### Computed gap between filled and empty levels, outward shift of the neighbours and maximum shift of a host atom of selected oxygen vacancies

We calculated the gap between filled and empty levels, outward shift of the neighbours and maximum shift of a host atom of 10 oxygen vacancies with r2SCAN in the unnamed plane-wave code, and the table summarizes the results.

```
crystal     crystal structure                                               defect  gap between filled and empty levels (eV)  mean outward shift of neighbours (Å)  max. shift of a host atom (Å)
KPd2O3                   R-3m                          O vacancy, cell of 23 atoms                                       0.2                                 −0.08                            0.1
Ga4InCu3O8               Pmm2            O vacancy (site 2 of 4), cell of 31 atoms                                       0.0                                 −0.04                            0.2
Sc2AlInO6                  R3            O vacancy (site 1 of 2), cell of 39 atoms                                       2.4                                  0.03                            0.3
Sr2HfSnO6                C2/m            O vacancy (4-fold site), cell of 29 atoms                                       3.0                                 −0.12                            0.4
SiGe2SnO8                C2/m  O vacancy (next to 2 Ge and 1 Si), cell of 35 atoms                                       2.4                                  0.04                            0.5
AlGaO3                    R-3                          O vacancy, cell of 39 atoms                                       3.8                                 −0.07                            0.5
Ba2TaBiO6                 R-3                          O vacancy, cell of 39 atoms                                       1.8                                 −0.08                            0.6
Mg2V2O7                  C2/m            O vacancy (4-fold site), cell of 32 atoms                                       0.3                                  0.23                            0.6
In2O3                     R3m            O vacancy (site 2 of 3), cell of 34 atoms                                       1.1                                 −0.07                            0.8
Ag2ReTcO8                 I-4           O vacancy (next to 1 Tc), cell of 23 atoms                                       1.2                                 −0.02                            1.4
```

Looking at the outward shift of the neighbours column, the largest value is 0.23 Å for the O vacancy in Mg2V2O7 and the smallest is −0.12 Å for the O vacancy in Sr2HfSnO6. The outward shift of the neighbours and the maximum shift of a host atom do not appear to be related in any clear way for these crystals.